**A comparison of band gaps across crystals of space group C2/m that contain oxygen**

The band gaps shown below were computed for 14 crystals of space group C2/m that contain oxygen using MS2 in VASP 6.6.1. The structures used here had previously been relaxed with PBE. The mean atomic mass listed in the table follows from the formula alone and was not computed.

```
crystal    mean atomic mass (u)  band gap (eV)
Al2O3                        20           4.83
ZrO2                         41           4.65
TiO2                         27           3.10
SiGe3O8                      31           2.24
TiSi3O8                      22           2.19
TaNbAl2O8                    38           1.77
ZnSnO3                       46           1.71
GeSn3O8                      46           0.92
HfNbW2O8                     64           0.00
HfNbIr2O8                    65           0.00
TaNbV2O8                     42           0.00
Ti2TaNbO8                    41           0.00
Sr2ZrRuO6                    46           0.00
ZrRuPb2O6                    70           0.00
```

If we separate the 5 crystals that contain niobium from the rest, their mean band gap is 0.35 eV, against 2.18 eV for the others. In most cases, a crystal with a higher mean atomic mass than another has a smaller band gap. Not every pair follows this pattern. Although ZnSnO3 has a higher mean atomic mass than Ti2TaNbO8, 46 u versus 41 u, its band gap of 1.71 eV is larger than that of Ti2TaNbO8, which is 0.00 eV.